## Overview of mean nearest-neighbour distance, formation energy and minimum optical phonon frequency in crystals with the spinel structure

The mean nearest-neighbour distance, formation energy and minimum optical phonon frequency shown here for 8 crystals with the spinel structure come from MACE-MPA-0 calculations run in MACE.

| crystal | mean nearest-neighbour distance (Å) | formation energy (eV/atom) | min. optical phonon at Γ (cm⁻¹) |
|---|---|---|---|
| Sc2CdO4 | 2.1455 | −2.9781 | 113.72 |
| Mg2SnO4 | 2.0239 | −2.3823 | 140.25 |
| MgIn2O4 | 2.0929 | −2.0251 | 75.89 |
| Y2MgSe4 | 2.7027 | −1.7150 | 49.48 |
| In2CdO4 | 2.2168 | −1.6100 | 78.86 |
| ZnFe2Se4 | 2.4189 | −0.3387 | 76.76 |
| Co2CuTe4 | 2.5583 | −0.2076 | 73.91 |
| Cr2FeTe4 | 2.6457 | −0.1049 | 61.44 |

Mean nearest-neighbour distance ranges from 2.0239 Å for Mg2SnO4 to 2.7027 Å for Y2MgSe4. In most cases, the crystals whose mean nearest-neighbour distance is larger have a lower minimum optical phonon frequency. In2CdO4 and MgIn2O4 go against this tendency. The mean nearest-neighbour distance of In2CdO4 is larger (2.2168 Å against 2.0929 Å), but its minimum optical phonon frequency is higher (78.86 cm⁻¹ against 75.89 cm⁻¹).